Using vdW-DF as implemented in SIESTA, the Fermi velocity, degree of spin polarisation near the Fermi level and maximum atomic spin moment of 10 crystals that contain palladium were calculated. The results are shown below. All structures used here had first been relaxed with PBE.

| crystal | structure | mean Fermi velocity (×10⁵ m/s) | degree of spin polarisation (%) | max. spin moment of an atom (μB) |
|---|---|---|---|---|
| NiPd | R-3m | 2.76 | 79.8 | 0.78 |
| Fe2CoPd | P-6m2 | 2.28 | 75.5 | 2.72 |
| CoNi2Pd | P-6m2 | 2.66 | 72.2 | 1.74 |
| FePd | R-3m | 3.73 | 70.9 | 2.96 |
| Ni2PdPt | P4mm | 2.65 | 59.1 | 0.74 |
| FePd3 | Fm-3m | 3.04 | 55.2 | 3.37 |
| FePd3 | Cu3Au type | 2.77 | 50.8 | 3.35 |
| FePd3 | I4/mmm | 3.08 | 50.2 | 3.32 |
| CrPd3 | R-3m | 3.13 | 28.2 | 1.68 |
| Mn2CoPd | P-6m2 | 3.85 | 18.2 | 3.58 |

- As a rule, though with some exceptions, the crystals with the higher Fermi velocities have the lower degrees of spin polarisation near the Fermi level.
- FePd goes against this trend. Its Fermi velocity is higher than that of FePd3 (Cu3Au type), 3.73 ×10⁵ m/s against 2.77 ×10⁵ m/s. Yet its degree of spin polarisation near the Fermi level is higher, 70.9 % against 50.8 %.
- A similar Fermi velocity does not mean a similar degree of spin polarisation near the Fermi level here: NiPd and FePd3 (Cu3Au type) have Fermi velocities of 2.76 ×10⁵ m/s and 2.77 ×10⁵ m/s, but degrees of spin polarisation near the Fermi level of 79.8 % and 50.8 %.